## Worked example: minimum direct gaps of crystals of three elements

This exercise uses 10 crystals of three elements. Their minimum direct gaps come from calculations with rVV10 in VASP. All structures were first relaxed. This was done with r2SCAN. Note the mean atomic mass column. It is taken from the formula, not from the calculations.

```
crystal,structure,mean atomic mass (u),minimum direct gap (eV)
MgTiN2,P3m1,25.05,1.783
Mg2SnO4,Imma,33.05,2.664
SrSO3,P2_1/m,33.54,4.479
AlGa3P4,Amm2,45.01,1.618
BaZrO3,cubic perovskite,55.31,3.443
ZrHfO4,I4_1/a,55.62,4.388
K2PtCl4,P4/mmm,59.30,1.734
SrBrF,P4/nmm,62.17,4.901
LuCuO2,R-3m,67.63,2.748
Ag3PSe4,Pmn2_1,83.81,0.440
```

The minimum direct gap and the mean atomic mass show no clear relation in this table. Now group the crystals. Those that contain oxygen number 5. Their minimum direct gap averages 3.544 eV, against 2.095 eV for the others.